Crystals that contain sulfur, with computed elastic constant C44, elastic constant C33, elastic constant C13 and Debye temperature

Listed below are the elastic constant C44, elastic constant C33, elastic constant C13 and Debye temperature of 16 crystals that contain sulfur. None of the values is taken from experiment: each was calculated with Stillinger-Weber, with LAMMPS 22 Jul 2025 used for the runs.

\begin{tabular}{lrrrrr}
\hline
crystal & structure & C44 (GPa) & C33 (GPa) & C13 (GPa) & elastic Debye temperature (K) \\
\hline
Zn4CdTeS4 & R3m & 29 & 132.9 & 62 & 333.99 \\
ZnCd2S3 & I-4m2 & 34 & 106.1 & 46 & 321.26 \\
Cd4SeS3 & P3m1 & 36 & 117.2 & 30 & 309.01 \\
Cd5Se2S3 & I-4m2 & 42 & 99.0 & 37 & 296.40 \\
Zn5TeS4 & I-4m2 & 24 & 99.4 & 68 & 293.78 \\
Zn4CdSe4S & R3m & 29 & 115.5 & 44 & 284.11 \\
ZnCd5Se4S2 & R3 & 32 & 113.5 & 34 & 280.70 \\
Zn4HgS5 & R3m & 21 & 122.0 & 63 & 267.36 \\
Cd6TeSe3S2 & P3m1 & 29 & 102.2 & 30 & 257.60 \\
Cd3Hg2Se3S2 & R3m & 26 & 101.8 & 35 & 233.06 \\
Cd3Hg3Se5S & P3m1 & 23 & 94.9 & 34 & 212.49 \\
ZnHgTeS & P-4m2 & 28 & 86.9 & 56 & 206.50 \\
Hg6TeS5 & P31m & 20 & 99.0 & 45 & 188.68 \\
CdHg5Te3S3 & P3m1 & 17 & 83.5 & 38 & 165.47 \\
Hg4TeSe2S & P-42m & 22 & 71.0 & 43 & 164.57 \\
Hg4Te2SeS & R3m & 15 & 77.3 & 36 & 152.53 \\
\hline
\end{tabular}

The highest elastic constant C33 in the table is found for Zn4CdTeS4, at 132.9 GPa, and the lowest elastic constant C33 for Hg4TeSe2S, at 71.0 GPa. Crystals with a higher Debye temperature are generally found to have a higher elastic constant C33 as well, although the trend is not followed in every case. An exception to this is found in ZnCd2S3 and Zn4HgS5. The Debye temperature of ZnCd2S3 is higher (321.26 K against 267.36 K), yet its elastic constant C33 is lower, at 106.1 GPa compared with 122.0 GPa. If the crystals that contain mercury are taken separately, 8 in number, their mean elastic constant C33 is found to be 92.0 GPa, compared with 110.7 GPa for the remainder.